# Calculated outward shift of the neighbours, maximum shift of a host atom and defect formation energy of titanium vacancies

This table covers 9 titanium vacancies. For each of them it gives the outward shift of the neighbours, maximum shift of a host atom and defect formation energy. The values come from PBEsol calculations run in the unnamed plane-wave code.

| crystal | crystal structure | defect | mean outward shift of neighbours (Å) | max. shift of a host atom (Å) | defect formation energy (eV) |
|---|---|---|---|---|---|
| TiB2 | P6/mmm | Ti vacancy, cell of 23 atoms | 0.00 | 0.009 | 2.6 |
| Ti | fcc | Ti vacancy, cell of 35 atoms | 0.02 | 0.045 | 2.1 |
| HfTi | Cm | Ti vacancy (site 3 of 3), cell of 35 atoms | 0.00 | 0.099 | 2.1 |
| HfTi7N4 | Amm2 | Ti vacancy (site 3 of 4), cell of 23 atoms | 0.03 | 0.100 | 4.2 |
| TiVRuC | P-3m1 | Ti vacancy, cell of 31 atoms | 0.02 | 0.116 | 5.2 |
| ZrTi5N6 | C2/m | Ti vacancy (site 2 of 3), cell of 35 atoms | 0.07 | 0.125 | 4.0 |
| SrTiO3 | I4/mcm | Ti vacancy, cell of 39 atoms | 0.09 | 0.170 | 15.3 |
| TiAl3O6 | R3 | Ti vacancy, cell of 39 atoms | 0.10 | 0.299 | 1.0 |
| TiSiN2O | Cc | Ti vacancy, cell of 39 atoms | 0.22 | 0.788 | 13.1 |

Where the outward shift of the neighbours is larger, the maximum shift of a host atom is mostly larger too. An exception appears with the Ti vacancy in Ti and the Ti vacancy in HfTi. With 0.02 Å, the Ti vacancy in Ti has the larger outward shift of the neighbours, while the Ti vacancy in HfTi has 0.00 Å. The maximum shift of a host atom of the Ti vacancy in Ti, 0.045 Å, is smaller than the 0.099 Å of the Ti vacancy in HfTi. Split the table into the 3 crystals that contain oxygen and the others. The mean outward shift of the neighbours is 0.14 Å in the first group. It is 0.02 Å in the second. Each defect is neutral. Its energy counts exchanged atoms against the pure elements.